### Shear modulus and volume per atom for a set of crystals of three elements

The table lists 8 crystals of three elements with their shear modulus and volume per atom. All values were calculated with RPBE in the unnamed plane-wave code.

\begin{tabular}{lrr}
\hline
crystal & shear modulus (GPa) & volume per atom (Å³) \\
\hline
ZrTiH2 (Pmmm) & 29.79 & 11.8 \\
Al2NiRu (P4/mmm) & 97.09 & 13.2 \\
Mg3GaN (Pm-3m) & 48.67 & 16.4 \\
Mg3GaC (Pm-3m) & 38.72 & 17.7 \\
Mg3GaP (Pm-3m) & 18.31 & 24.0 \\
CdHg2S3 (P3m1) & 16.08 & 27.7 \\
CdHg2Se3 (P3m1) & 13.82 & 31.7 \\
CdHg2Te3 (P3m1) & 12.29 & 38.4 \\
\hline
\end{tabular}

The shear modulus and the volume per atom tend to move in opposite ways. A higher shear modulus usually comes with a smaller volume per atom. ZrTiH2 and Mg3GaN are a counterexample. With 48.67 GPa against 29.79 GPa, Mg3GaN has the higher shear modulus. But its volume per atom is larger: 16.4 Å³, against 11.8 Å³ for ZrTiH2. In the series CdHg2S3 27.7 Å³, CdHg2Se3 31.7 Å³, CdHg2Te3 38.4 Å³, one element moves down its group. The volume per atom rises at each step. Of all crystals here, CdHg2Te3 has the largest volume per atom. Its value is 38.4 Å³. The smallest volume per atom belongs to ZrTiH2, with 11.8 Å³.